## Values of density and mean nearest-neighbour distance in crystals of space group Cmmm

For 13 crystals of space group Cmmm, the density and mean nearest-neighbour distance given below were calculated with CHGNet 0.3.0 using the chgnet package. The column for mean atomic mass reflects only the formula of each crystal, not any calculated property.

| crystal | density (g/cm³) | mean nearest-neighbour distance (Å) | mean atomic mass (u) |
|---|---|---|---|
| HfSiO4 | 7.3 | 1.854 | 45 |
| TaAlO4 | 7.1 | 1.950 | 45 |
| TiRuO4 | 5.4 | 1.981 | 35 |
| HfTi2TaO8 | 7.0 | 2.008 | 49 |
| AlFe2B2 | 5.8 | 2.009 | 32 |
| CoPdF4 | 5.0 | 2.051 | 40 |
| Ti4CN3 | 5.2 | 2.131 | 31 |
| TaGe | 10.5 | 2.705 | 127 |
| AgW | 14.3 | 2.738 | 146 |
| WMo | 14.4 | 2.749 | 140 |
| PdPt3 | 18.4 | 2.794 | 173 |
| NbW | 13.4 | 2.805 | 138 |
| TaNb | 12.3 | 2.853 | 137 |

The mean atomic mass and the density tend to rise together in this table. Take CoPdF4 and AlFe2B2. The mean atomic mass of CoPdF4 is higher, 40 u against 32 u, but its density, 5.0 g/cm³, is lower than that of AlFe2B2, 5.8 g/cm³. Although its atoms are heavier, CoPdF4 is the less dense of the two because they take up more room, with a volume per atom of 13.24 Å³ against 9.12 Å³ for AlFe2B2. The 3 crystals that contain tungsten have a mean density of 14.0 g/cm³. For the others, the mean is 8.4 g/cm³.